The table lists the effective electron mass and minimum direct gap of 16 crystals of space group R3m, all calculated with PBEsol in VASP 6.6.1.

```
crystal      electron mass (mₑ)  minimum direct gap (eV)
Mg6CdTe4Se3               0.172                    1.178
SrCdNF                    0.266                    0.581
Al5Sb3AsP                 0.124                    0.302
Sc2Al2In3N7               0.516                    1.994
LiMg5O3F5                 0.466                    3.931
Mg2Zn5O7                  0.197                    0.931
Mg4Te2SeS                 0.203                    1.486
NaBiTeSe                  0.140                    1.331
LiInH2F2                  0.504                    2.697
MgHgS2                    0.102                    0.701
Zn4Cd3Se3S4               0.107                    0.679
Y2Al2InN5                 0.366                    1.251
Al3B2As2P3                0.353                    0.490
AlGa4N5                   0.186                    2.024
Si3CO8                    0.603                    5.069
Cd4Te3Se                  0.045                    0.302
```

The minimum direct gap and the effective electron mass mostly rise together in this table. One exception involves NaBiTeSe and Al3B2As2P3. Although NaBiTeSe has the larger minimum direct gap, with 1.331 eV against 0.490 eV, its effective electron mass of 0.140 mₑ is smaller than that of Al3B2As2P3, 0.353 mₑ. The 3 crystals that contain oxygen have a mean minimum direct gap of 3.310 eV, the others one of 1.155 eV. With almost equal minimum direct gap (1.994 eV for Sc2Al2In3N7, 2.024 eV for AlGa4N5), the two crystals still reach quite different values of effective electron mass, 0.516 mₑ and 0.186 mₑ.